### Calculated work function and density of states near the Fermi level for films that contain gold

Work function and density of states near the Fermi level were calculated for 8 films that contain gold with PBE in GPAW and are collected below.

\begin{tabular}{lrrrr}
\hline
crystal & crystal structure & film & work function (eV) & DOS within 0.2 eV of the Fermi level (states/eV per atom) \\
\hline
CsNaAu2(110) & P4/mmm & 11.1 Å & 2.99 & 0.09 \\
In3Ag3Au2(0001) & – & 10 Å, In at the surface & 4.07 & 0.31 \\
CoAu(110) & P4/mmm & 9.8 Å & 4.30 & 1.43 \\
AuSb2(001) & Pa-3 & 13.6 Å & 4.37 & 0.40 \\
Cu3AuSn4(010) & C2/m & 4.3 Å & 4.39 & 0.41 \\
AgAu(11-20) & WC type & 4.4 Å & 4.77 & 0.28 \\
AgAu2(0001) & – & 7 Å, Au at the surface & 5.03 & 0.30 \\
CrAu4(110) & I4/m & 4.6 Å & 5.09 & 0.54 \\
\hline
\end{tabular}

The table gives no clear link between work function and density of states near the Fermi level. CoAu(110) and AuSb2(001) match closely in work function (4.30 eV vs 4.37 eV) while differing in density of states near the Fermi level (1.43 states/eV per atom vs 0.40 states/eV per atom).